# Calculated volume per atom, effective electron mass and minimum direct gap of crystals of space group C2/m

Listed in the table are the volume per atom, effective electron mass and minimum direct gap of 8 crystals of space group C2/m, computed with LDA using the CP2K code.

| crystal | volume per atom (Å³) | electron mass (mₑ) | minimum direct gap (eV) |
|---|---|---|---|
| Mg2ZnCl6 | 20.5 | 0.368 | 4.5 |
| Sc2Al2InN5 | 10.1 | 0.526 | 1.5 |
| CaZnO2 | 11.4 | 0.346 | 3.1 |
| MgP2O6 | 10.8 | 0.475 | 5.3 |
| Cd3SiGe2N6 | 10.4 | 0.164 | 1.3 |
| Y6ScInN8 | 13.4 | 0.258 | 0.6 |
| AlPN2 | 12.0 | 0.568 | 1.7 |
| ScIn3Cu4O8 | 13.2 | 0.521 | 0.8 |

MgP2O6 stands out with the largest minimum direct gap in the table (5.3 eV), while the smallest minimum direct gap belongs to Y6ScInN8 (0.6 eV). In this table the effective electron mass and the minimum direct gap show no clear relation to each other. The mean minimum direct gap is 1.0 eV for the 3 crystals that contain indium and 3.2 eV for all other crystals in the table. It is worth knowing that LDA usually underestimates volumes slightly, which makes the calculated densities slightly too high. A word of caution: calculations like these say nothing about whether every crystal here can be made, and some of them are known only on paper.